Crystals that contain palladium: calculated linear thermal expansion coefficient at 300 K, Drude plasma energy and Grüneisen parameter

For 8 crystals that contain palladium we calculated the linear thermal expansion coefficient at 300 K, Drude plasma energy and Grüneisen parameter with PBEsol, using Quantum ESPRESSO. The results are collected in the table below.

| crystal | structure | linear thermal expansion at 300 K (×10⁻⁶/K) | Drude plasma energy (eV) | Grüneisen parameter at 300 K |
|---|---|---|---|---|
| AuPd | P4/mmm | 11.3 | 6.56 | 2.5 |
| CuPd | CsCl type | 12.0 | 5.99 | 2.2 |
| PdTe | NiAs type | 12.1 | 6.00 | 2.2 |
| LiGa2Pd | Heusler | 18.5 | 7.14 | 2.0 |
| Pd2Si | antifluorite | 9.4 | 6.85 | 2.0 |
| LiAl2Pd | Heusler | 13.3 | 7.13 | 1.7 |
| Li2InPd | F-43m | 17.6 | 7.23 | 1.5 |
| Li2AlPd | F-43m | 16.9 | 7.44 | 1.5 |

Sorting by Drude plasma energy and by Grüneisen parameter gives broadly opposite orders, since crystals with a higher Drude plasma energy tend to have a smaller Grüneisen parameter. AuPd and CuPd go against this tendency. The Drude plasma energy of AuPd (6.56 eV) is higher than that of CuPd (5.99 eV), yet its Grüneisen parameter (2.5) is larger than the Grüneisen parameter of CuPd (2.2). For the 4 crystals that contain lithium, the mean Drude plasma energy comes to 7.24 eV. For all others it comes to 6.35 eV.